In this example, VASP 6.6.1 and mBJ were used to calculate the gap between filled and empty levels and maximum atomic spin moment for 9 point defects in crystals that contain fluorine, and the results are collected in the table below. The structures used here were relaxed beforehand with a different method, PBEsol.

```
crystal    crystal structure                                          defect  gap between filled and empty levels (eV)  max. spin moment of an atom (μB)
PbF2                fluorite                       S-doped, cell of 24 atoms                                       0.0                               0.5
MgF2                    Pa-3                       O-doped, cell of 24 atoms                                       7.0                               0.8
MnNiF4                  Cmmm                    Mn vacancy, cell of 23 atoms                                       1.5                               4.7
Mg3CdH5F3               Amm2       H vacancy (site 2 of 2), cell of 23 atoms                                       3.1                               0.2
CaF2                fluorite                       S-doped, cell of 24 atoms                                       0.0                               0.7
NaF                rock salt                      Zn-doped, cell of 32 atoms                                       3.5                               0.5
MgCdF4                  Cmmm  25% O, +1.5% biaxial strain in the (010) plane                                       5.9                               0.8
SrF2                fluorite                      In-doped, cell of 24 atoms                                       2.3                               0.7
SnF2                P4_12_12                                        12.5% In                                       2.7                               0.6
```

A quick scan shows that the maximum atomic spin moment ranges from 0.2 μB for the H vacancy in Mg3CdH5F3 up to 4.7 μB for the Mn vacancy in MnNiF4. In this set of crystals, the maximum atomic spin moment does not tell us much about the gap between filled and empty levels. The two show no clear connection.